# Maximum atomic spin moment and maximum gap near the Fermi level for a set of point defects in crystals that contain nitrogen

Here are the maximum atomic spin moment and maximum gap near the Fermi level I calculated for 9 point defects in crystals that contain nitrogen, using PBEsol as implemented in SIESTA. The geometries come from an earlier relaxation with r2SCAN, not from these calculations.

| crystal | crystal structure | defect | max. spin moment of an atom (μB) | max. gap near the Fermi level (eV) |
|---|---|---|---|---|
| ScAlInN3 | P3m1 | N interstitial, cell of 49 atoms | 0.510 | 0.3 |
| Si3Sn3N8 | Pm | B-doped, cell of 28 atoms | 0.254 | 1.5 |
| Zr3Si3N8 | R3 | C-doped, cell of 28 atoms | 0.267 | 1.6 |
| AlBN2 | R3m | N vacancy (next to 1 B), cell of 27 atoms | 0.271 | 2.0 |
| Si3N4 | P6_3/m | N vacancy (site 1 of 2), cell of 27 atoms | 0.197 | 2.3 |
| CuBC4N4 | P-43m | In-doped, cell of 40 atoms | 0.254 | 2.5 |
| Si2GeN4 | P2_1/m | Si vacancy (site 2 of 2), cell of 27 atoms | 0.874 | 2.8 |
| AlN | wurtzite | Ge-doped, cell of 36 atoms | 0.216 | 3.1 |
| Si3Ge3N8 | P3 | Ga-doped, cell of 28 atoms | 0.542 | 3.5 |

Of all the crystals in the table, Ga-doped Si3Ge3N8 has the largest maximum gap near the Fermi level, at 3.5 eV, while the N interstitial in ScAlInN3 has the smallest, at 0.3 eV. Between the maximum gap near the Fermi level and the maximum atomic spin moment I can see no clear relation in this table.